## Calculated band gap and ionisation energy for films that contain fluorine

This file holds band gap and ionisation energy for 9 films that contain fluorine. The values come from LDA calculations run in GPAW. Before these calculations, all structures had been relaxed with PBE.

```
crystal          crystal structure                     film  band gap (eV)  ionisation energy (eV)
LiAgF2(100)                 Pmn2_1                    9.4 Å          1.024                    6.33
YTeF(100)                   P4/nmm                    8.1 Å          1.337                    5.21
SnF2(001)                 P4_12_12                   10.6 Å          3.118                    5.66
SrCa2Br2F4(110)                  –  10 Å, Br at the surface          3.889                    7.75
PbF2(111)                 fluorite                   10.4 Å          3.897                    6.74
NaInF4(11-20)                 R-3m                    3.9 Å          4.650                    8.82
BaClF(100)                  P4/nmm                   11.1 Å          4.913                    6.36
KAlF4(100)                   I-4m2                   14.6 Å          5.878                    9.22
KYF4(11-20)                      –    8 Å, K at the surface          6.314                    7.97
```

Crystals with a larger band gap mostly have a higher ionisation energy as well. There are exceptions. BaClF(100) is an exception. Its band gap is larger than that of SrCa2Br2F4(110) (4.913 eV against 3.889 eV). Yet its ionisation energy is lower: 6.36 eV against 7.75 eV. The largest band gap belongs to KYF4(11-20) (6.314 eV). The smallest band gap belongs to LiAgF2(100) (1.024 eV).